Computed density of states near the Fermi level, distance to the site's neighbours and change in volume per atom of selected point defects in crystals that contain gallium

Below are the density of states near the Fermi level, distance to the site's neighbours and change in volume per atom of 11 point defects in crystals that contain gallium. The values are results of HSE06 calculations carried out with the unnamed code.

| crystal | crystal structure | defect | DOS within 0.4 eV of the Fermi level (states/eV per atom) | mean distance to neighbours (Å) | change in volume (%) |
|---|---|---|---|---|---|
| La2GaIn | P4/mmm | Sn-doped, cell of 32 atoms | 0.42 | 3.3438 | 0.82 |
| AlGa8Ni6 | R-3 | Ge-doped, cell of 30 atoms | 0.22 | 2.3916 | -0.10 |
| Sr2AlGa3Au4 | C222 | Ag-doped, cell of 30 atoms | 0.35 | 2.6827 | 0.20 |
| GaMo2C | P6_3/mmc | Cd-doped, cell of 32 atoms | 0.42 | 2.9517 | 1.02 |
| Ta2GaC | P6_3/mmc | In-doped, cell of 32 atoms | 0.29 | 2.9962 | 1.19 |
| Ti10Ga6C | P-31m | 10% Ta | 0.57 | 2.6975 | 0.55 |
| Ti2GaC | P6_3/mmc | B-doped, cell of 32 atoms | 0.29 | 2.1401 | 0.94 |
| SrGa2Au2 | Cmme | Hg-doped, cell of 30 atoms | 0.37 | 2.8446 | 1.71 |
| Zr5Ga2C3 | R-3m | Al-doped, cell of 30 atoms | 0.24 | 3.1711 | 0.32 |
| MgGa3Ni4 | R-3m | Al-doped, cell of 32 atoms | 0.30 | 2.4618 | -0.17 |
| Ba5Ga5Sn | P-6m2 | Hf-doped, cell of 33 atoms | 0.28 | 3.3722 | -3.41 |

The values show no clear connection between distance to the site's neighbours and density of states near the Fermi level. The distance to the site's neighbours of Ag-doped Sr2AlGa3Au4 is 2.6827 Å and that of Ti10Ga6C with 10% Ta is 2.6975 Å, almost equal. Their densities of states near the Fermi level differ clearly, 0.35 states/eV per atom against 0.57 states/eV per atom. Of all crystals in the table, Hf-doped Ba5Ga5Sn has the largest distance to the site's neighbours, at 3.3722 Å. B-doped Ti2GaC has the smallest, at 2.1401 Å.